The values below were calculated, not measured. They cover distance to the site's neighbours, maximum atomic spin moment and change in volume per atom for 8 point defects in crystals that contain oxygen and were obtained with PBE in VASP.

```
crystal,crystal structure,defect,mean distance to neighbours (Å),max. spin moment of an atom (μB),change in volume (%)
ZrO2,C2/m,8.33% Y,2.263,0.396,1.556
MgZnO2,P3m1,"Mn-doped, cell of 36 atoms",2.052,4.341,0.493
TiSiO4,Pmn2_1,12.5% As,2.519,0.348,11.391
LiVNiO4,Cmcm,"Hg-doped, cell of 28 atoms",2.289,1.465,5.201
NaCrO2,C2/m,"Cd-doped, cell of 32 atoms",2.412,2.872,2.462
GeO2,C2,"Ag-doped, cell of 24 atoms",1.994,0.184,-5.544
WO3,ReO3 type,8.33% N,1.932,0.386,1.106
ZrHfO4,P-4m2,"Bi-doped, cell of 24 atoms",2.219,0.167,3.113
```

In most pairs of crystals, the one with the larger change in volume per atom also had the larger distance to the site's neighbours. Hg-doped LiVNiO4 and Cd-doped NaCrO2 did not fit the tendency. Hg-doped LiVNiO4 had the larger change in volume per atom, 5.201 % against 2.462 %, and still the smaller distance to the site's neighbours, 2.289 Å against 2.412 Å. At the top of the range in distance to the site's neighbours stood TiSiO4 with 12.5% As with 2.519 Å, and at the bottom WO3 with 8.33% N with 1.932 Å.